**Crystals of space group C222_1 that contain arsenic and their lattice parameter b and lattice parameter c**

Here we collect 8 crystals of space group C222_1 that contain arsenic. For each one the table gives the lattice parameter b and lattice parameter c, calculated with PBEsol using VASP.

| crystal | b (Å) | c (Å) |
|---|---|---|
| Ga2AgAsSeS | 17.672 | 5.54 |
| Al3SbAs2 | 17.482 | 5.84 |
| Ga3SbAs2 | 17.395 | 5.82 |
| Ga2InAs3 | 17.370 | 5.80 |
| Al3SbAsP | 17.288 | 5.77 |
| Al3AsP2 | 16.610 | 5.54 |
| AlGa2AsP2 | 16.557 | 5.52 |
| LaAs3O9 | 11.717 | 7.65 |

We do not see any clear link between lattice parameter c and lattice parameter b for these crystals. The largest lattice parameter c in the table belongs to LaAs3O9 (7.65 Å). The smallest lattice parameter c belongs to AlGa2AsP2 (5.52 Å).